We calculated the minimum direct gap, density and mean nearest-neighbour distance for 10 crystals that contain sulfur with SCAN+rVV10 in VASP 6.6.1. The results are given in the table.

| crystal | structure | minimum direct gap (eV) | density (g/cm³) | mean nearest-neighbour distance (Å) |
|---|---|---|---|---|
| Pb2SeS | R-3m | 0.53 | 7.95 | 2.998 |
| HgPb5Se2S4 | P-6m2 | 1.32 | 6.62 | 2.824 |
| Sn2SeS3 | R-3m | 0.97 | 4.73 | 2.598 |
| Mg2ZnS3 | P-3m1 | 2.68 | 3.44 | 2.556 |
| In2S3 | I4_1md | 2.26 | 3.64 | 2.428 |
| PtS2 | CdI2 type | 1.31 | 7.59 | 2.372 |
| AlAgS2 | R-3m | 2.60 | 4.29 | 2.353 |
| GaS | Pnnm | 2.48 | 3.82 | 2.319 |
| MgCu2SiSe3S | Cm | 1.46 | 4.50 | 2.270 |
| Ga2S3 | I4_1md | 3.04 | 3.27 | 2.245 |

As a rule, though not without exceptions, the crystals with the higher density were those with the smaller minimum direct gap. One exception was AlAgS2. Its density of 4.29 g/cm³ was higher than the 3.64 g/cm³ of In2S3, but its minimum direct gap of 2.60 eV was larger than the 2.26 eV of In2S3. In this set, the density ranged from 3.27 g/cm³ for Ga2S3 to 7.95 g/cm³ for Pb2SeS.